**Computed mean nearest-neighbour distance, density of states near the Fermi level, density and formation energy of crystals that contain lead**

Collected below are the mean nearest-neighbour distance, density of states near the Fermi level, density and formation energy of 10 crystals that contain lead, obtained from r2SCAN calculations carried out with GPAW 26.7.0.

| crystal | mean nearest-neighbour distance (Å) | DOS within 0.2 eV of the Fermi level (states/eV per atom) | density (g/cm³) | formation energy (eV/atom) |
|---|---|---|---|---|
| Mn3Pb (Cu3Au type) | 2.95 | 1.134 | 8.49 | 0.196 |
| PbP (P4/mmm) | 2.87 | 0.508 | 7.93 | 0.575 |
| Rh3Pb2Te2 (R-3m) | 2.70 | 0.423 | 10.51 | −0.259 |
| Mg5Pb (R32) | 3.20 | 0.405 | 3.88 | −0.031 |
| TiNiGePb (Pmn2_1) | 2.56 | 0.378 | 8.75 | −0.244 |
| RhPb (P6/mmm) | 2.79 | 0.337 | 12.19 | −0.173 |
| Ti4AlPbC2 (P-6m2) | 2.33 | 0.334 | 6.35 | −0.756 |
| GePb7 (P-43m) | 2.86 | 0.234 | 8.11 | 0.175 |
| BaPbO3 (cubic perovskite) | 2.32 | 0.195 | 8.25 | −1.906 |
| Na2CdPb (F-43m) | 3.19 | 0.111 | 6.09 | −0.240 |

The largest mean nearest-neighbour distance in the table, 3.20 Å, belongs to Mg5Pb, whereas BaPbO3 has the smallest, 2.32 Å. The table shows a general tendency for the mean nearest-neighbour distance to rise with the formation energy, even if individual crystals depart from it.

Counter to this trend, the formation energy of PbP (0.575 eV/atom) is higher than that of Mg5Pb (−0.031 eV/atom), and yet the mean nearest-neighbour distance of PbP (2.87 Å) is smaller than that of Mg5Pb (3.20 Å). Between TiNiGePb and Na2CdPb, the formation energy hardly differs (−0.244 eV/atom compared with −0.240 eV/atom), while the mean nearest-neighbour distance differs markedly (2.56 Å compared with 3.19 Å).